## Calculated lattice parameter a and formation energy of crystals of the NiAs type that contain bismuth

The values in the table are not measured but calculated: lattice parameter a and formation energy for 10 crystals of the NiAs type that contain bismuth, obtained with PET-OMat-S in UPET.

```
crystal  a (Å)  formation energy (eV/atom)
AuBi      4.62                       -0.04
SnBi      4.54                        0.09
CuBi      4.43                        0.13
BiSb      4.42                        0.11
InBi      4.42                        0.08
PtBi      4.41                       -0.26
NiBi      4.18                       -0.01
RhBi      4.17                       -0.14
CoBi      4.04                        0.24
BiSe      3.93                       -0.14
```

The highest formation energy in the table is that of CoBi, at 0.24 eV/atom. At the other end stands PtBi, with -0.26 eV/atom. In this table, the lattice parameter a and the formation energy show no clear relation.